**Point defects in crystals that contain copper compared by distance to the site's neighbours and density of states near the Fermi level**

The following table gives calculated distance to the site's neighbours and density of states near the Fermi level for 9 point defects in crystals that contain copper. The calculations used PBE and were carried out in VASP.

| crystal | crystal structure | defect | mean distance to neighbours (Å) | DOS within 0.4 eV of the Fermi level (states/eV per atom) |
|---|---|---|---|---|
| InCu3O2 | R-3m | Mn-doped, cell of 24 atoms | 1.91 | 0.17 |
| Ba2CuTeO2 | P4/mmm | Bi-doped, cell of 24 atoms | 2.36 | 0.13 |
| Al2CuRh | P4/mmm | 12.5% Fe | 2.53 | 0.35 |
| Cu4SbAs | P4mm | Ge-doped, +2.25% biaxial strain in the (001) plane, cell of 24 atoms | 2.70 | 0.33 |
| Al4CuPt3 | R3 | 6.25% Cd | 2.76 | 0.18 |
| Al3Cu | C2/m | 5.56% Ga | 2.82 | 0.34 |
| CuAu2Sn3 | P-31m | 25% Ga | 2.85 | 0.41 |
| Hf2Cu | I4/mmm | Mn-doped, cell of 27 atoms | 2.98 | 0.68 |
| Al4CuRh | I422 | Sn-doped, cell of 24 atoms | 3.05 | 0.42 |

The table shows a positive tendency between distance to the site's neighbours and density of states near the Fermi level. A larger distance to the site's neighbours mostly comes with a higher density of states near the Fermi level. A counterexample: Al4CuPt3 with 6.25% Cd (distance to the site's neighbours 2.76 Å, density of states near the Fermi level 0.18 states/eV per atom) and Al2CuRh with 12.5% Fe (distance to the site's neighbours 2.53 Å, density of states near the Fermi level 0.35 states/eV per atom). The distance to the site's neighbours of Al4CuPt3 with 6.25% Cd is larger, yet its density of states near the Fermi level is lower. The largest distance to the site's neighbours in the table belongs to Sn-doped Al4CuRh, and the smallest distance to the site's neighbours belongs to Mn-doped InCu3O2.